**Crystals with the zinc-blende structure: calculated Young's modulus and lattice parameter a**

The table below lists the Young's modulus and lattice parameter a of 18 crystals with the zinc-blende structure, all calculated with MACE-MPA-0 in MACE.

| crystal | Young's modulus (GPa) | a (Å) |
|---|---|---|
| BN | 712.98 | 3.64 |
| BAs | 205.54 | 4.81 |
| NbC | 95.10 | 4.84 |
| ScN | 111.40 | 4.90 |
| HfC | 130.23 | 5.04 |
| SnC | 129.35 | 5.05 |
| BSb | 158.32 | 5.30 |
| PtSi | 24.04 | 5.40 |
| ZnS | 81.17 | 5.45 |
| AlAs | 93.08 | 5.72 |
| ZnSe | 68.74 | 5.75 |
| HgS | 41.17 | 6.01 |
| SiSn | 69.75 | 6.02 |
| GeSn | 51.19 | 6.11 |
| InAs | 54.36 | 6.20 |
| RbF | 6.01 | 6.28 |
| GePb | 29.10 | 6.36 |
| InBi | 33.32 | 6.79 |

The highest Young's modulus in the table belongs to BN, at 712.98 GPa, while RbF has the lowest, at 6.01 GPa. As a rule, though not in every case, the crystals with a higher Young's modulus are those with a smaller lattice parameter a. SiSn and PtSi run against this tendency. Although the Young's modulus of SiSn is higher, 69.75 GPa as against 24.04 GPa, its lattice parameter a (6.02 Å) is larger than that of PtSi (5.40 Å). Taken as a group, the 3 crystals that contain boron average 358.95 GPa in Young's modulus, against 67.87 GPa for all other entries.